**Calculated electron affinity, ionisation energy and minimum direct gap of sheets that contain selenium**

Listed below are 8 sheets that contain selenium together with their electron affinity, ionisation energy and minimum direct gap. Each value is the result of an LDA calculation performed in VASP 6.6.1. All calculations were performed on structures that had been relaxed beforehand with PBE+D3(BJ).

| crystal | form | electron affinity (eV) | ionisation energy (eV) | minimum direct gap (eV) |
|---|---|---|---|---|
| GaSe | parallel, Se over a hollow | 4.369 | 5.7 | 1.370 |
| Sb2Se3 | 2 layers | 4.571 | 5.2 | 0.780 |
| PtSe2 | 2 layers | 4.884 | 5.0 | 0.725 |
| Y2Se3 | single layer | 4.959 | 6.9 | 2.365 |
| Bi2TeSe2 | parallel, Se over Se | 5.059 | 5.9 | 0.945 |
| PtSnSe2S2 | 3 layers | 5.196 | 5.5 | 0.713 |
| ZrHf2Se6 | 3 layers | 5.456 | 5.7 | 1.098 |
| SnSe2 | 2 layers | 5.612 | 6.1 | 0.808 |

Of the crystals in the table, Y2Se3 has the largest minimum direct gap at 2.365 eV, and PtSnSe2S2 the smallest at 0.713 eV. There is a general tendency for the minimum direct gap to be larger in crystals with a higher ionisation energy. Not every pair follows the trend, however. SnSe2 has a higher ionisation energy than GaSe, with 6.1 eV compared with 5.7 eV, but its minimum direct gap of 0.808 eV is smaller than the 1.370 eV of GaSe.